## Calculated surface energy and mean nearest-neighbour distance for films with (010) faces that contain oxygen

Below are calculated values of the surface energy and mean nearest-neighbour distance for 16 films with (010) faces that contain oxygen, obtained with PET-OMat-S in UPET 0.3.1.

| crystal | crystal structure | film | surface energy (J/m²) | mean nearest-neighbour distance (Å) |
|---|---|---|---|---|
| Ba2PdO3(010) | Immm | 6.2 Å | 0.86 | 2.262 |
| Sr2CuO3(010) | Immm | 5.9 Å | 1.01 | 2.132 |
| HfSnO4(010) | Cmmm | 10.4 Å | 1.25 | 2.036 |
| ZrHfO4(010) | Pc | 5.0 Å | 1.46 | 2.008 |
| IrWO4(010) | Cmmm | 13.4 Å | 1.20 | 2.004 |
| LaTaO4(010) | P2/c | 17.0 Å | 0.53 | 2.002 |
| CaSc2ZrO6(010) | P2_1/c | 5.1 Å | 0.67 | 1.996 |
| PtRhO4(010) | Cmmm | 12.8 Å | 0.98 | 1.980 |
| YTaO4(010) | P2/c | 16.3 Å | 0.60 | 1.977 |
| MgCu2O3(010) | Pmmn | 18.7 Å | 1.27 | 1.954 |
| MgZn3O4(010) | Amm2 | 11.9 Å | 2.46 | 1.937 |
| HfVO4(010) | Cmmm | 6.6 Å | 0.67 | 1.934 |
| Mg2SnO4(010) | Pbam | 4.9 Å | 0.95 | 1.931 |
| ZrTiO4(010) | Pc | 5.0 Å | 0.66 | 1.922 |
| HfTiO4(010) | P2_12_12 | 7.6 Å | 1.20 | 1.920 |
| Li3Al2GaO6(010) | C2/m | 8.5 Å | 1.83 | 1.900 |

We see no clear connection between the surface energy and the mean nearest-neighbour distance among these crystals. The mean surface energy is 1.56 J/m² among the 3 crystals that contain magnesium and 0.99 J/m² among those that do not.